Calculations with PBE+D3(BJ), performed in the unnamed code, provide the longitudinal speed of sound, bulk modulus and Poisson's ratio of 10 crystals of two elements, which are shown in the table.

```
crystal    structure  longitudinal speed of sound (km/s)  bulk modulus (GPa)  Poisson's ratio
CdSe       NiAs type                               3.527                  68            0.404
HgSe        wurtzite                               2.848                  48            0.385
HgSe     zinc blende                               2.871                  48            0.382
CdSe        wurtzite                               3.489                  50            0.377
ZnO         wurtzite                               5.797                 136            0.368
InSe       rock salt                               3.490                  56            0.363
PtSn2          P-3m1                               3.041                  69            0.359
Ge3As4         P-43m                               4.229                  54            0.257
Si3As4         P-43m                               5.303                  64            0.229
FeSe2           Pnnm                               6.008                 131            0.195
```

Crystals with a higher longitudinal speed of sound tend to have a higher bulk modulus as well, although the relation is not strict. The comparison of Ge3As4 with PtSn2 runs against this pattern. Although Ge3As4 has a higher longitudinal speed of sound (4.229 km/s versus 3.041 km/s), its bulk modulus of 54 GPa is lower than that of PtSn2 (69 GPa).